The Poisson's ratio and elastic constant C44 listed here for 6 crystals of space group Pm-3m that contain boron are calculated values. We obtained them with PBEsol in GPAW.

```
crystal	Poisson's ratio	C44 (GPa)
BaB6	0.158	108.36
CaB6	0.268	39.41
LuB6	0.356	13.84
LaB6	0.203	91.86
SrB6	0.205	72.46
HfRh3B	0.302	93.09
```

Across the table, a higher Poisson's ratio tends to go with a lower elastic constant C44. HfRh3B and SrB6 go against this tendency. HfRh3B has the higher Poisson's ratio of the two (0.302 against 0.205), yet its elastic constant C44 (93.09 GPa) is higher than that of SrB6 (72.46 GPa). The Poisson's ratio decreases steadily as one element moves down its group of the periodic table: CaB6 0.268, SrB6 0.205, BaB6 0.158.